Crystals that contain hydrogen compared by density of states near the Fermi level, longitudinal speed of sound and elastic constant C12

The table lists density of states near the Fermi level, longitudinal speed of sound and elastic constant C12 for 7 crystals that contain hydrogen, calculated with LDA in Quantum ESPRESSO.

| crystal | DOS within 0.2 eV of the Fermi level (states/eV per atom) | longitudinal speed of sound (km/s) | C12 (GPa) |
|---|---|---|---|
| SrIn2H2 (P-3m1) | 0.054 | 3.854 | 41 |
| LiPbH3 (cubic perovskite) | 0.156 | 3.343 | 45 |
| LaH2 (fluorite) | 0.312 | 4.569 | 58 |
| ZrH2 (I4/mmm) | 0.192 | 5.752 | 103 |
| HfH2 (I4/mmm) | 0.164 | 4.217 | 117 |
| VH2 (fluorite) | 0.438 | 8.188 | 139 |
| NbH2 (fluorite) | 0.314 | 6.698 | 152 |

Crystals with a higher density of states near the Fermi level tend to have a higher longitudinal speed of sound. An exception: LiPbH3 has a higher density of states near the Fermi level than SrIn2H2 (0.156 states/eV per atom against 0.054 states/eV per atom), yet its longitudinal speed of sound is lower (3.343 km/s against 3.854 km/s). No crystal in the table exceeds VH2 in density of states near the Fermi level (0.438 states/eV per atom), and none falls below SrIn2H2 (0.054 states/eV per atom). Although LaH2 and NbH2 almost match in density of states near the Fermi level, at 0.312 states/eV per atom and 0.314 states/eV per atom, their longitudinal speeds of sound differ clearly, at 4.569 km/s and 6.698 km/s.